Calculated mean nearest-neighbour distance, bulk modulus and Young's modulus across crystals of space group Pmmm

The table below collects the calculated mean nearest-neighbour distance, bulk modulus and Young's modulus of 19 crystals of space group Pmmm, obtained with PET-OMat-S in UPET. The mean atomic mass in the table is not a result of the calculations but follows from the formula.

```
crystal        mean nearest-neighbour distance (Å)  mean atomic mass (u)  bulk modulus (GPa)  Young's modulus (GPa)
Be3BiN                                       1.966                 50.00                  94                 110.39
Y3Sc4AlN8                                    2.249                 36.60                 175                 302.43
MnFe2Co2Ni7                                  2.469                 57.95                 175                 229.31
Mn2FeNi3                                     2.511                 56.97                 138                 162.31
Fe2Ni5Pt                                     2.512                 75.03                 173                 235.64
Al3GaCu2                                     2.518                 46.29                  82                 101.33
CoNi8Ru3                                     2.530                 69.31                 199                 226.81
MnAlNiIr                                     2.576                 83.21                 184                 174.12
In2Pt10AsP                                   2.580                163.31                 190                 155.55
HfTi2VSi4                                    2.584                 54.69                 133                 127.20
AlNi2Cu2IrMo2                                2.627                 81.95                 200                 182.07
LiLaCdP2                                     2.649                 64.04                  58                  81.59
GaFe2Cu2Ag3                                  2.659                 79.01                 107                  89.69
NiIrW2                                       2.662                154.65                 282                 303.07
FePdPt2                                      2.667                138.11                  74                 195.33
InCuAu2                                      2.882                143.08                 104                  55.13
Mn2HgSn                                      2.890                107.29                  52                  65.61
Na2In3Sn3                                    3.341                 93.32                  32                  36.65
Na2In3Sn2Pb                                  3.345                104.38                  33                  34.93
```

At the top of the range in Young's modulus stands NiIrW2 with 303.07 GPa, while Na2In3Sn2Pb, with 34.93 GPa, sits at the bottom. As a rule, the bulk modulus tends to be higher where the Young's modulus is higher. For FePdPt2, the Young's modulus of 195.33 GPa exceeds the 127.20 GPa of HfTi2VSi4, yet its bulk modulus is lower, 74 GPa against 133 GPa, contrary to the trend. Despite almost equal Young's moduli, 302.43 GPa for Y3Sc4AlN8 and 303.07 GPa for NiIrW2, the two differ clearly in bulk modulus: 175 GPa against 282 GPa.